The table lists the ionisation energy and band gap of 7 films with (100) faces, calculated with r2SCAN in VASP. Structural relaxation was performed with PBE before the property calculations.

<table>
<tr><th>crystal</th><th>crystal structure</th><th>film</th><th>ionisation energy (eV)</th><th>band gap (eV)</th></tr>
<tr><td>YSc5N6(100)</td><td>C2/m</td><td>13.8 Å</td><td>3.94</td><td>0.358</td></tr>
<tr><td>AgInTe2(100)</td><td>P-42_1m</td><td>14.7 Å</td><td>5.35</td><td>1.121</td></tr>
<tr><td>Bi2Se3(100)</td><td>Pnma</td><td>17.5 Å</td><td>5.58</td><td>1.224</td></tr>
<tr><td>ZrO2(100)</td><td>P4_2/nmc</td><td>3.6 Å</td><td>6.56</td><td>4.063</td></tr>
<tr><td>Al2O3(100)</td><td>C2/m</td><td>11.6 Å</td><td>7.29</td><td>5.011</td></tr>
<tr><td>SnO2(100)</td><td>I-4</td><td>10.0 Å</td><td>8.30</td><td>2.237</td></tr>
<tr><td>SiGeO4(100)</td><td>P-42_1m</td><td>6.5 Å</td><td>8.93</td><td>3.516</td></tr>
</table>

Among the listed crystals, band gap is largest for Al2O3(100) (5.011 eV) and smallest for YSc5N6(100) (0.358 eV). In most cases the ionisation energy is higher where the band gap is larger. Compared with SnO2(100), ZrO2(100) has a larger band gap (4.063 eV against 2.237 eV), while its ionisation energy is lower (6.56 eV against 8.30 eV). A further deviation occurs for Al2O3(100) and SiGeO4(100). With band gap values of 5.011 eV and 3.516 eV, Al2O3(100) has the larger band gap, yet its ionisation energy (7.29 eV) is lower than that of SiGeO4(100) (8.93 eV). Mean band gap: 3.707 eV for the 4 crystals that contain oxygen, 0.901 eV for the rest.